Using the unnamed code, the density and band gap of 15 crystals of space group P3 were calculated with r2SCAN. The results are set out in the table below. The column for mean atomic mass is included for comparison. It is fixed by the formula rather than obtained from the calculations.

```
crystal      density (g/cm³)  mean atomic mass (u)  band gap (eV)
Ba2Al3InO8               4.5                  42.7           3.45
Si3GeO8                  2.5                  23.7           5.51
Na6SO5                   2.5                  20.8           1.88
Ti3Ir3SiGe2             11.0                  99.3           0.00
Ba2Al3GaO8               4.3                  39.5           4.34
Ba2GaFe3O8               4.6                  45.7           1.20
Na3S2O                   2.2                  24.8           1.55
Ba2Sc3GaO8               4.0                  43.4           3.70
Ta3Nb2VN6               10.8                  72.0           0.00
Ba2AlGa3O8               4.8                  45.6           3.93
AlGaI6O18                5.1                  44.1           3.97
K4TaSbO6                 4.5                  46.3           3.52
SrAlGaGe2O8              3.9                  35.2           4.07
Ba2ScAl3O8               4.0                  37.8           4.26
Ba2Al3FeO8               4.2                  38.5           2.82
```

Looking down the column for density, we find the highest value for Ti3Ir3SiGe2 (11.0 g/cm³) and the lowest for Na3S2O (2.2 g/cm³). By and large, mean atomic mass and density rise together in this table, with a higher mean atomic mass usually meaning a higher density. Not every pair fits, however. For K4TaSbO6 and AlGaI6O18 the mean atomic mass is 46.3 u and 44.1 u, and the density is 4.5 g/cm³ and 5.1 g/cm³, so the higher mean atomic mass here goes with the lower density. K4TaSbO6 falls below AlGaI6O18 in density despite its heavier atoms, because its volume per atom of 17.1 Å³ exceeds that of AlGaI6O18, 14.5 Å³, and density is the ratio of mean atomic mass to volume per atom.